This table holds calculated minimum direct gaps for 13 crystals that contain titanium. The method was optB88-vdW, run in VASP. The structures used here come from an earlier relaxation with PBEsol. Unlike the other columns, the mean atomic mass is fixed by the formula. It was not calculated. The calculations cover crystals that may not all be makeable. Some exist only on paper.

| crystal | structure | minimum direct gap (eV) | mean atomic mass (u) |
|---|---|---|---|
| MgTiO3 | R-3c | 2.419 | 24.0 |
| TiO2 | P2_1/c | 2.328 | 26.6 |
| SrTiAl2O6 | P4/mmm | 0.874 | 28.5 |
| SrCaTi2O6 | P4/mmm | 1.990 | 31.9 |
| BaCaTi2O6 | P4/mmm | 2.101 | 36.9 |
| Sr2ZrTiO6 | P4/mmm | 2.109 | 41.0 |
| CdTiO3 | R-3c | 2.147 | 41.7 |
| HfTiO4 | C2/m | 3.421 | 48.4 |
| Sr2HfTiO6 | I4/m | 2.810 | 49.8 |
| Ba2ZrTiO6 | P4/mmm | 1.995 | 51.0 |
| SrTiSnPbO6 | P4/mmm | 2.385 | 55.7 |
| Ba4Ti2PtO10 | Cmce | 2.036 | 58.8 |
| ZrTi2Pb3O9 | Pm | 2.243 | 63.5 |

Knowing the mean atomic mass of a crystal in this table says little about its minimum direct gap.